The unnamed code was used to calculate density of states near the Fermi level and substitution energy at the r2SCAN+rVV10 level for 13 point defects in crystals that contain platinum, and the table reports the values obtained.

| crystal | crystal structure | defect | DOS within 0.4 eV of the Fermi level (states/eV per atom) | substitution energy (eV) |
|---|---|---|---|---|
| VPt3S8 | P-3m1 | Nb-doped, cell of 36 atoms | 0.328 | -0.97 |
| PtSe2 | CdI2 type | Ta-doped, cell of 54 atoms | 0.260 | -0.36 |
| Al3NiCuPt | R3m | Au-doped, cell of 24 atoms | 0.436 | -0.09 |
| AlPt3 | I4/mcm | Pd-doped, cell of 32 atoms | 0.481 | 0.12 |
| Pt2Ge | P-62m | Ni-doped, cell of 27 atoms | 0.222 | 0.32 |
| Pt2Si3 | P6_3/mmc | Ni-doped, cell of 40 atoms | 0.259 | 0.41 |
| VPt3 | I4/mmm | Au-doped, cell of 32 atoms | 0.795 | 0.48 |
| PtSi | Pnma | Fe-doped, cell of 32 atoms | 0.239 | 0.64 |
| Ni3Pt | Cu3Au type | Au-doped, cell of 32 atoms | 1.108 | 0.70 |
| Nb3Pt | Pm-3n | Ni-doped, cell of 32 atoms | 1.042 | 1.55 |
| Ti2Al2Cu2PtIr | P-4m2 | Pb-doped, cell of 32 atoms | 0.459 | 2.17 |
| HfPt3 | P6_3/mmc | Nb-doped, cell of 32 atoms | 0.244 | 2.22 |
| Ni3PtSi4 | Pm | Ag-doped, cell of 32 atoms | 0.285 | 2.68 |

In this set of crystals, density of states near the Fermi level shows no clear dependence on substitution energy. Density of states near the Fermi level ranges from 0.222 states/eV per atom for Ni-doped Pt2Ge to 1.108 states/eV per atom for Au-doped Ni3Pt. Averaged over the 3 crystals that contain silicon, the density of states near the Fermi level is 0.261 states/eV per atom. Averaged over the rest, it is 0.537 states/eV per atom.

Defect energies are for neutral defects and for atoms exchanged with the pure elements.